### Calculated effective hole mass, density, minimum direct gap and formation energy across crystals of space group Cm

For 12 crystals of space group Cm, the table gives the effective hole mass, density, minimum direct gap and formation energy that VASP 6.6.1 yields at the PBEsol level.

```
crystal      hole mass (mₑ)  density (g/cm³)  minimum direct gap (eV)  formation energy (eV/atom)
AlIn5P6                 0.2            4.448                    0.896                      -0.256
ScIn5N6                 0.2            6.371                    0.432                      -0.313
Al5GaAs2P4              0.3            3.123                    1.468                      -0.492
ZnCu2SiSeS3             0.5            4.483                    1.029                      -0.534
Cd3Se2S                 0.2            5.393                    0.618                      -0.574
Mg4Pb4SeS7              0.4            4.749                    1.623                      -0.858
YAlGa4N6                1.5            5.475                    2.250                      -0.892
YAl4Ga3N8               3.2            4.622                    2.638                      -1.098
CaMg2CdS4               1.6            2.745                    2.551                      -1.311
Ta2BiPS4O4              1.6            5.807                    2.297                      -1.403
SrHfTa2O8               2.4            7.753                    3.475                      -3.113
Lu2ScNbO7               1.8            5.996                    4.117                      -3.343
```

A larger effective hole mass tends to go with a larger minimum direct gap in this set. YAl4Ga3N8 and Lu2ScNbO7 run against this tendency: YAl4Ga3N8 has the larger effective hole mass of the two (3.2 mₑ against 1.8 mₑ), yet its minimum direct gap, 2.638 eV, is smaller than that of Lu2ScNbO7, 4.117 eV. The 3 crystals that contain selenium have a mean effective hole mass of 0.4 mₑ, the others one of 1.4 mₑ.